# Minimum direct gap, volume per atom and density computed for a set of crystals of space group C2/m

Calculations with r2SCAN+D3(BJ)-ATM in the unnamed code gave the minimum direct gap, volume per atom and density of the 8 crystals of space group C2/m listed here. The mean atomic mass was not a result of the calculations. It followed directly from the formula. Calculations of this kind did not show whether all of these crystals can be made, and some exist only on paper.

| crystal | mean atomic mass (u) | minimum direct gap (eV) | volume per atom (Å³) | density (g/cm³) |
|---|---|---|---|---|
| Na2LiRh3O6 | 38.14 | 1.87 | 10.25 | 6.2 |
| WSeS | 98.29 | 1.67 | 19.60 | 8.3 |
| CuAsCl4 | 46.71 | 0.45 | 22.96 | 3.4 |
| Mg4Zn3O7 | 28.95 | 3.73 | 9.40 | 5.1 |
| GaInAg2O4 | 58.03 | 1.30 | 13.23 | 7.3 |
| AlGaO3 | 28.94 | 4.49 | 9.96 | 4.8 |
| GaInAu2O4 | 80.31 | 0.46 | 13.25 | 10.1 |
| GaInCu2O4 | 46.95 | 1.06 | 12.18 | 6.4 |

AlGaO3 had the largest minimum direct gap in the table (4.49 eV), and CuAsCl4 had the smallest minimum direct gap (0.45 eV). Minimum direct gap and volume per atom tended to move in opposite directions: where the minimum direct gap was larger, the volume per atom was mostly smaller.

WSeS was an exception when compared with GaInCu2O4. Its minimum direct gap was larger, 1.67 eV against 1.06 eV, and yet its volume per atom was larger, 19.60 Å³ against 12.18 Å³. For GaInCu2O4 1.06 eV, GaInAg2O4 1.30 eV, GaInAu2O4 0.46 eV, in which one element moved down its group, the minimum direct gap did not follow a single direction.